Included here are 13 crystals that contain zinc, each with its band gap and mean nearest-neighbour distance. The calculations were carried out in the unnamed code at the r2SCAN+SOC level.

| crystal | structure | band gap (eV) | mean nearest-neighbour distance (Å) |
|---|---|---|---|
| HfZn3Al2Ga | C2/m | 0.00 | 2.760 |
| Cu2ZnSnS4 | P-42c | 0.45 | 2.320 |
| ZnHg3Te4 | P-43m | 0.00 | 2.731 |
| ZnO | P6_3/mmc | 1.48 | 1.973 |
| TiZnRh2 | Heusler | 0.00 | 2.618 |
| ZnPbTe2 | I4/mcm | 0.00 | 2.882 |
| ZnCu2SiSe2S2 | C2 | 1.22 | 2.248 |
| Zn3SeS2 | Imm2 | 2.27 | 2.351 |
| ZnSiAsP | I2_12_12_1 | 1.37 | 2.318 |
| ZnGeN2 | Pna2_1 | 2.30 | 1.898 |
| CaZnTe2 | P-31m | 0.00 | 3.019 |
| Zn3Al | Cu3Au type | 0.00 | 2.759 |
| Cu2ZnSnSe4 | I-42m | 0.00 | 2.438 |

CaZnTe2 has the largest mean nearest-neighbour distance of all entries, at 3.019 Å. At the other end is ZnGeN2, with 1.898 Å. Sorting the table by mean nearest-neighbour distance shows that the band gap is mostly smaller where the mean nearest-neighbour distance is larger, though not in every case.

Zn3SeS2 and ZnCu2SiSe2S2 go against this tendency. The mean nearest-neighbour distance of Zn3SeS2 is larger (2.351 Å compared with 2.248 Å), but its band gap, at 2.27 eV, is larger than the 1.22 eV of ZnCu2SiSe2S2. Although their mean nearest-neighbour distance is almost identical, 2.320 Å for Cu2ZnSnS4 and 2.351 Å for Zn3SeS2, the two differ markedly in band gap: 0.45 eV against 2.27 eV.